### Comparing effective hole mass, band gap and effective electron mass across crystals of three elements

I calculated the effective hole mass, band gap and effective electron mass of 8 crystals of three elements with PBEsol+D3(BJ). The program used was SIESTA. The results are collected in the table. The atomic positions and cells were relaxed with LDA beforehand. The mean atomic mass is not a calculated result. It follows directly from the chemical formula.

| crystal | structure | hole mass (mₑ) | mean atomic mass (u) | band gap (eV) | electron mass (mₑ) |
|---|---|---|---|---|---|
| MgSn2I6 | P-31m | 0.401 | 113.68 | 1.1 | 0.261 |
| AlGa4Sb5 | R3m | 0.064 | 91.47 | 0.4 | 0.027 |
| MgSn2Br6 | P-31m | 0.460 | 82.35 | 1.5 | 0.326 |
| AlGa4As5 | R3m | 0.123 | 68.05 | 0.9 | 0.055 |
| AlGa4P5 | R3m | 0.235 | 46.07 | 1.4 | 0.383 |
| AlGa4N5 | R3m | 0.470 | 37.59 | 2.3 | 0.193 |
| Si2SnO6 | C2 | 2.829 | 30.10 | 3.4 | 0.552 |
| Si2CO6 | C2 | 2.721 | 18.24 | 6.4 | 0.595 |

The effective electron mass and the band gap seem to rise together. There may be exceptions to this. One exception can be seen when AlGa4P5 is compared with AlGa4N5. AlGa4P5 has the larger effective electron mass, 0.383 mₑ against 0.193 mₑ. But its band gap is smaller, 1.4 eV against 2.3 eV. Of the crystals in the table, 4 contain gallium. Their mean effective electron mass is 0.165 mₑ. The mean effective electron mass of all others is 0.433 mₑ. The table spans values of the effective electron mass from 0.027 mₑ to 0.595 mₑ. The top value is found for Si2CO6. The bottom value is found for AlGa4Sb5. The crystals AlGa4N5 0.193 mₑ, AlGa4P5 0.383 mₑ, AlGa4As5 0.055 mₑ, AlGa4Sb5 0.027 mₑ differ in only one element. The effective electron mass does not follow a simple trend down the group.